Defect formation energy and maximum shift of a host atom of point defects in crystals that contain tellurium

The table lists the defect formation energy and maximum shift of a host atom of 9 point defects in crystals that contain tellurium, as calculated with LDA in CP2K.

| crystal | crystal structure | defect | defect formation energy (eV) | max. shift of a host atom (Å) |
|---|---|---|---|---|
| Cd2TeSe | C222 | Te-on-Se antisite (site 2 of 2), cell of 24 atoms | 0.4 | 0.1 |
| TiSnTe2S2 | P3m1 | S vacancy (next to 3 Ti), cell of 23 atoms | 3.6 | 0.4 |
| MoTeSe | P-6m2 | Mo interstitial, −0.75% biaxial strain in the (0001) plane, cell of 25 atoms | 3.1 | 1.2 |
| BiSbTeSe2 | – | Se vacancy (next to 1 Bi and 2 Sb), sheet, cell of 19 atoms | 1.3 | 0.1 |
| BiSb3Te5Se | R3m | Sb interstitial, cell of 31 atoms | 2.3 | 0.4 |
| BiSbTe2Se | R3m | Sb-on-Se antisite (6-fold site), cell of 30 atoms | 1.2 | 0.1 |
| Mo2TeS3 | P3m1 | S vacancy (site 3 of 3), cell of 23 atoms | 3.7 | 0.0 |
| Sb2Te3 | R-3m | H interstitial, cell of 36 atoms | 0.8 | 0.2 |
| Bi6Te5Se | P3m1 | N interstitial, cell of 37 atoms | 2.3 | 0.6 |

Between maximum shift of a host atom and defect formation energy, no clear connection can be made out for these crystals. For the Mo interstitial in MoTeSe, a maximum shift of a host atom of 1.2 Å is calculated, which is the largest in the table. The smallest maximum shift of a host atom is that of the S vacancy in Mo2TeS3, 0.0 Å. Defect energies are for neutral defects, with atoms exchanged with the pure elements.